Calculated minimum direct gaps of 7 crystals of space group Fm-3m (PBEsol0, VASP). The structures used here were relaxed with PBE in advance. The mean atomic mass requires no calculation, only the formula.

```
crystal    minimum direct gap (eV)  mean atomic mass (u)
Ba2TiSnO6                      4.9                  53.7
HfTiPb2O6                      4.7                  73.7
ScTaPb2O6                      4.7                  73.6
Sr2HfTiO6                      4.6                  49.8
Ba2HfTiO6                      4.5                  59.7
Mg2HfTiO6                      3.2                  37.1
Mg2ScTaO6                      3.0                  37.1
```

At 4.9 eV, the minimum direct gap of Ba2TiSnO6 is the largest minimum direct gap in the table. At 3.0 eV, that of Mg2ScTaO6 is the smallest minimum direct gap. Crystals with a larger minimum direct gap mostly have a higher mean atomic mass. The trend does not hold for Ba2TiSnO6 and HfTiPb2O6. Ba2TiSnO6 has the larger minimum direct gap, 4.9 eV against 4.7 eV, but its mean atomic mass is lower, 53.7 u against 73.7 u.